Calculated mean nearest-neighbour distance and density for crystals of space group P4mm

For 8 crystals of space group P4mm, the table gives the mean nearest-neighbour distance and density as calculated in MACE at the MACE-MPA-0+D3(BJ) level. Mean atomic masses need no calculation of the kind above. They are read off the chemical formula.

| crystal | mean atomic mass (u) | mean nearest-neighbour distance (Å) | density (g/cm³) |
|---|---|---|---|
| MgTiO3 | 24.0 | 1.8877 | 3.2 |
| MgZrO3 | 32.7 | 2.0224 | 3.7 |
| CaSnO3 | 41.4 | 2.1052 | 5.1 |
| MgHfO3 | 50.2 | 2.0125 | 6.0 |
| LuScBr2O2 | 68.6 | 2.4198 | 6.2 |
| SrZr2PbO6 | 57.3 | 2.1678 | 6.4 |
| LiTaAlBiO6 | 52.0 | 2.0125 | 7.3 |
| Ba2Sr2ZrHf3O12 | 63.4 | 2.2382 | 7.3 |

The mean nearest-neighbour distance is largest for LuScBr2O2, at 2.4198 Å, and smallest for MgTiO3, at 1.8877 Å. Compared pair by pair, the crystal whose mean atomic mass is higher usually has the larger mean nearest-neighbour distance too. LiTaAlBiO6 and CaSnO3 run counter to this tendency. The mean atomic mass of LiTaAlBiO6 (52.0 u) exceeds that of CaSnO3 (41.4 u), whereas the mean nearest-neighbour distance of LiTaAlBiO6 (2.0125 Å) is smaller than that of CaSnO3 (2.1052 Å). The calculations do not tell us if every crystal here can be made. Some of them have not been made and exist only on paper.